Here we give the shear modulus, elastic constant C12, elastic constant C44 and lattice parameter a of 12 crystals of the CsCl type. The values come from PET-OMat-S calculations in UPET 0.3.1.

```
crystal  shear modulus (GPa)  C12 (GPa)  C44 (GPa)  a (Å)
LiHg                   24.92       13.4      25.44   3.33
ScCd                   32.51       55.5      54.45   3.55
ScCu                   36.69       69.8      48.74   3.25
ScAl                   39.23       70.3      90.49   3.38
ZnAu                   17.85      106.5      42.69   3.19
TiAu                   22.90      127.9      56.93   3.27
InRh                   34.08      136.4      71.25   3.24
TiOs                  132.68      143.2     122.70   3.10
AlRu                   95.85      151.2     123.63   3.01
ZrPt                   11.00      157.4      24.22   3.36
WMo                   133.65      171.6     122.94   3.17
AlPt                   31.22      176.8      72.56   3.09
```

The lattice parameter a ranges from 3.01 Å for AlRu to 3.55 Å for ScCd. As a rule, the elastic constant C12 is lower where the lattice parameter a is larger. The rule does not always hold. Compare ZrPt and ZnAu: lattice parameter a 3.36 Å and 3.19 Å, elastic constant C12 157.4 GPa and 106.5 GPa. Here the crystal with the larger lattice parameter a has the higher elastic constant C12, against the trend. The lattice parameter a averages 3.39 Å over the 3 crystals that contain scandium. Over the other crystals it averages 3.20 Å.